The following table summarizes the change in volume per atom, maximum gap near the Fermi level and substitution energy calculated for 6 manganese-doped crystals, where every calculation used PBEsol in GPAW.

| crystal | crystal structure | defect | change in volume (%) | max. gap near the Fermi level (eV) | substitution energy (eV) |
|---|---|---|---|---|---|
| HfSiO4 | I4_1/amd | Mn-doped, cell of 36 atoms | -1.31 | 2.109 | 9.36 |
| YF3 | ReO3 type | Mn-doped, cell of 32 atoms | -3.48 | 1.680 | 8.05 |
| LiH | R-3m | Mn-doped, −2.4% biaxial strain in the (111) plane, cell of 32 atoms | -1.07 | 1.554 | 1.60 |
| CsLi2Cl3 | Cmcm | Mn-doped, cell of 24 atoms | 2.44 | 1.532 | 4.13 |
| LiGa2AgTe4 | I-4 | Mn-doped, cell of 32 atoms | -0.11 | 0.662 | 1.13 |
| SiS2 | I-42d | Mn-doped, cell of 24 atoms | -0.73 | 0.618 | 1.84 |

- The change in volume per atom is largest for Mn-doped CsLi2Cl3 (2.44 %) and smallest for Mn-doped YF3 (-3.48 %).
- Across the table, the change in volume per atom generally runs opposite to the maximum gap near the Fermi level: where the maximum gap near the Fermi level is larger, the change in volume per atom is usually smaller.
- This trend does not hold for every pair, however. Of Mn-doped CsLi2Cl3 and Mn-doped SiS2, Mn-doped CsLi2Cl3 has the larger maximum gap near the Fermi level (1.532 eV against 0.618 eV), yet its change in volume per atom (2.44 %) is larger than that of Mn-doped SiS2 (-0.73 %).

The defects considered here are neutral, with energies given for atoms exchanged with the pure elements.